### Calculated shear modulus, Debye temperature and mean nearest-neighbour distance of crystals that contain tungsten

We report here the shear modulus, Debye temperature and mean nearest-neighbour distance of 8 crystals that contain tungsten, each calculated with PBEsol in VASP 6.6.1.

| crystal | shear modulus (GPa) | elastic Debye temperature (K) | mean nearest-neighbour distance (Å) |
|---|---|---|---|
| Nb3W (Fm-3m) | 48 | 269 | 2.799 |
| WS2O (P4/mmm) | 62 | 416 | 2.113 |
| BeWO4 (F-43m) | 28 | 348 | 1.642 |
| TiWN (Pmn2_1) | 154 | 532 | 2.059 |
| WC (wurtzite) | 63 | 318 | 1.974 |
| TaW2Mo (Pmmm) | 128 | 366 | 2.744 |
| WSn3O8 (Immm) | 81 | 471 | 2.017 |
| Ti3Al2W (P4/mmm) | 66 | 417 | 2.725 |

Of all entries, TiWN has the highest Debye temperature (532 K) and Nb3W the lowest (269 K). There is a clear tendency for the shear modulus to be higher in crystals whose Debye temperature is higher. For Ti3Al2W and TaW2Mo, the trend does not hold: the Debye temperature is 417 K for Ti3Al2W and 366 K for TaW2Mo, whereas the shear modulus is 66 GPa and 128 GPa, respectively, so the shear modulus of Ti3Al2W is lower.